The table below lists the density of states near the Fermi level and formation energy of 15 crystals of space group Pmn2_1, calculated with PBEsol in VASP.

| crystal | DOS within 0.2 eV of the Fermi level (states/eV per atom) | formation energy (eV/atom) |
|---|---|---|
| CdGeB2C | 0.19 | 0.5533 |
| PdPtSn2 | 0.25 | −0.5683 |
| InPd2Sb | 0.27 | −0.4937 |
| InPd2P | 0.27 | −0.4916 |
| InPd2As | 0.28 | −0.4600 |
| CoAuSi2 | 0.33 | −0.2247 |
| AuPdGe2 | 0.40 | −0.2265 |
| HfVB2 | 0.42 | −0.7598 |
| InPd2Bi | 0.43 | −0.3973 |
| CoAgSn2 | 0.44 | 0.0563 |
| HfTiB2 | 0.51 | −0.8075 |
| Mn2GaB | 0.58 | −0.0820 |
| FeCoTeC | 0.58 | 0.3486 |
| MnCoCS | 0.61 | −0.0698 |
| ScVB2 | 0.66 | −0.6071 |

Of the crystals in the table, ScVB2 has the highest density of states near the Fermi level at 0.66 states/eV per atom, and CdGeB2C the lowest at 0.19 states/eV per atom. Sorting the crystals by density of states near the Fermi level does not bring out any consistent trend in the formation energy. Averaged over the 6 crystals that contain palladium, the density of states near the Fermi level is 0.32 states/eV per atom. For the others, the average is 0.48 states/eV per atom.